Calculated minimum optical phonon frequency and effective hole mass of crystals that contain phosphorus

Calculated values of minimum optical phonon frequency and effective hole mass are given below for 8 crystals that contain phosphorus. All were obtained with r2SCAN in the unnamed code.

| crystal | structure | min. optical phonon at Γ (cm⁻¹) | hole mass (mₑ) |
|---|---|---|---|
| Cu3P | ReO3 type | -107.73 | 0.746 |
| Al3As2P | I-4m2 | 100.91 | 0.298 |
| AlGa2InP4 | Amm2 | 67.42 | 0.271 |
| SrCdSn2P4 | I-4 | 54.49 | 0.257 |
| B3SbAsP | P3m1 | 110.21 | 0.236 |
| Ga4In3P7 | R3m | 37.42 | 0.221 |
| GaInP2 | Pmn2_1 | 66.25 | 0.213 |
| Cu2AgPSe4 | I-42m | 20.70 | 0.204 |

No consistent tendency linking the effective hole mass to the minimum optical phonon frequency is observed in the table. Imaginary phonon frequencies are listed as negative numbers in the table. Their presence means that the structure is not stable in this form. These results do not show that every crystal listed can be made. Some of them exist only on paper.